## Calculated elastic constant C33, mean nearest-neighbour distance and bulk modulus for crystals of space group P3m1

The elastic constant C33, mean nearest-neighbour distance and bulk modulus of 11 crystals of space group P3m1 were computed in the unnamed code at the rVV10 level and are listed here.

| crystal | C33 (GPa) | mean nearest-neighbour distance (Å) | bulk modulus (GPa) |
|---|---|---|---|
| PtSO | 67.70 | 2.25 | 79.88 |
| W4TeS7 | 57.49 | 2.47 | 57.62 |
| W4Te5S3 | 57.91 | 2.61 | 48.53 |
| W4Te3Se3S2 | 55.59 | 2.60 | 48.28 |
| Mo4Te5S3 | 56.35 | 2.61 | 46.72 |
| Mo2Te3Se | 51.68 | 2.70 | 42.41 |
| InGe2BiS5 | 44.19 | 2.65 | 41.54 |
| ScGeSnSbTe5 | 61.63 | 3.01 | 39.90 |
| GeSnSe2S2 | 31.36 | 2.62 | 36.48 |
| Zr4Te7Se | 41.93 | 2.92 | 33.11 |
| PbBr2 | 21.33 | 3.08 | 18.64 |

Where the elastic constant C33 is higher, the bulk modulus is usually higher too. The tendency fails for ScGeSnSbTe5 and W4Te3Se3S2. Although ScGeSnSbTe5 has the higher elastic constant C33, 61.63 GPa against 55.59 GPa, its bulk modulus of 39.90 GPa is lower than the 48.28 GPa of W4Te3Se3S2. Of all entries, PtSO reaches the highest elastic constant C33 (67.70 GPa) and PbBr2 the lowest (21.33 GPa).